I've put the ionisation energy and electron affinity of 9 films that contain oxygen into the table below. The figures come from PBEsol calculations run in GPAW 26.7.0. The crystal structures themselves come from an earlier relaxation with PBE.

```
crystal         crystal structure    film  ionisation energy (eV)  electron affinity (eV)
Ga2O3(100)                   C2/m   6.1 Å                   7.111                     5.1
Y2Si2O7(110)                 C2/m   5.4 Å                   6.125                     2.5
In2O3(0001)                  R-3c   9.8 Å                   6.492                     5.2
SnSiO4(100)                    C2  10.0 Å                   6.616                     6.6
MgGeO3(0001)                  R-3  13.9 Å                   5.829                     2.2
GeO2(001)                P4_12_12   5.5 Å                   8.172                     6.0
CsClO3(100)                Pmn2_1  16.4 Å                   6.255                     1.0
In2CO(11-20)                 P3m1   7.4 Å                   4.933                     4.9
TiSnPb2O6(100)               I4/m   5.7 Å                   4.448                     2.2
```

There is a general tendency for the electron affinity to be larger where the ionisation energy is higher. The trend breaks down for CsClO3(100) and In2CO(11-20). Although CsClO3(100) has the higher ionisation energy of the two (6.255 eV and 4.933 eV), its electron affinity is smaller than that of In2CO(11-20) (1.0 eV and 4.9 eV). Of all the crystals here, GeO2(001) has the highest ionisation energy (8.172 eV) and TiSnPb2O6(100) the lowest (4.448 eV).